### Computed bulk modulus, lattice parameter c and density of crystals of the NiAs type that contain selenium

Below are calculated bulk modulus, lattice parameter c and density for 6 crystals of the NiAs type that contain selenium. The calculations used PBEsol and ran in GPAW 26.7.0.

| crystal | bulk modulus (GPa) | c (Å) | density (g/cm³) |
|---|---|---|---|
| HfSe | 140.1 | 7.40 | 11.4 |
| NiSe | 138.8 | 5.11 | 7.8 |
| PdSe | 132.1 | 5.65 | 8.6 |
| ZrSe | 131.7 | 7.36 | 7.4 |
| ScSe | 91.1 | 6.60 | 5.2 |
| CdSe | 71.6 | 6.56 | 7.0 |

HfSe has the highest bulk modulus in the table, at 140.1 GPa. CdSe has the lowest, at 71.6 GPa. Sort the crystals by bulk modulus, and the density mostly climbs along with it.

NiSe and PdSe go against the trend. The bulk modulus is 138.8 GPa for NiSe and 132.1 GPa for PdSe. But the density is 7.8 g/cm³ for NiSe and 8.6 g/cm³ for PdSe, so it is lower for NiSe. Compare HfSe and NiSe. Their bulk modulus barely differs: 140.1 GPa against 138.8 GPa. Their density does: 11.4 g/cm³ against 7.8 g/cm³.